**Calculated mean nearest-neighbour distance and surface energy: films with (110) faces**

9 films with (110) faces, mean nearest-neighbour distance and surface energy. All values calculated with SevenNet-l3i5 in SevenNet.

```
crystal       crystal structure    film  mean nearest-neighbour distance (Å)  surface energy (J/m²)
NiRu(110)                P4/mmm   5.5 Å                                 2.59                  2.344
IrRu(110)                P4/mmm   3.8 Å                                 2.55                  1.936
VAlCoCu(110)               P4mm   5.9 Å                                 2.49                  1.908
Al2CuIr(110)               Cmme   6.4 Å                                 2.52                  1.246
BAs(110)            zinc blende  15.3 Å                                 2.06                  1.014
LaO(110)              rock salt   7.2 Å                                 2.49                  0.822
LaSO(110)                  Cmce  10.7 Å                                 2.22                  0.798
LiZn(110)             CsCl type   4.3 Å                                 2.60                  0.398
InSb(110)           zinc blende  14.1 Å                                 2.86                  0.280
```

The mean nearest-neighbour distance of InSb(110), 2.86 Å, is the largest in the table. That of BAs(110), 2.06 Å, is the smallest. Sorting by surface energy gives no clear pattern in mean nearest-neighbour distance.